# Calculated density, band gap and formation energy of crystals of space group P2_1/c

I used VASP with PBEsol to calculate the density, band gap and formation energy of 9 crystals of space group P2_1/c, and the table lists the results. The mean atomic mass follows directly from the formula and does not depend on the calculations.

```
crystal,density (g/cm³),mean atomic mass (u),band gap (eV),formation energy (eV/atom)
PtI2,7.84,149.6,0.966,-0.35
HfZn2SnO6,7.83,52.4,2.432,-2.14
TiMoN,7.36,52.6,0.000,-0.98
SrSnO2,5.85,59.6,1.527,-2.12
Sc2ZnSiO6,4.86,27.9,4.265,-2.94
BaSc2ZrO6,4.54,41.4,3.219,-3.28
CaSc2ZrO6,4.19,31.7,3.224,-3.33
SrSc2ZrO6,4.18,36.5,3.032,-3.29
LiSe2C,3.67,44.2,0.453,-0.08
```

As a tendency, the mean atomic mass and the density rise together: the crystals whose mean atomic mass is higher are mostly those whose density is higher. LiSe2C does not fit this tendency: its mean atomic mass is higher than that of Sc2ZnSiO6 (44.2 u against 27.9 u), yet its density is lower (3.67 g/cm³ against 4.86 g/cm³). LiSe2C has heavier atoms than Sc2ZnSiO6 but is still less dense, since each atom takes up more room (20.0 Å³ against 9.6 Å³).

Band gaps calculated with PBEsol are usually smaller than measured ones.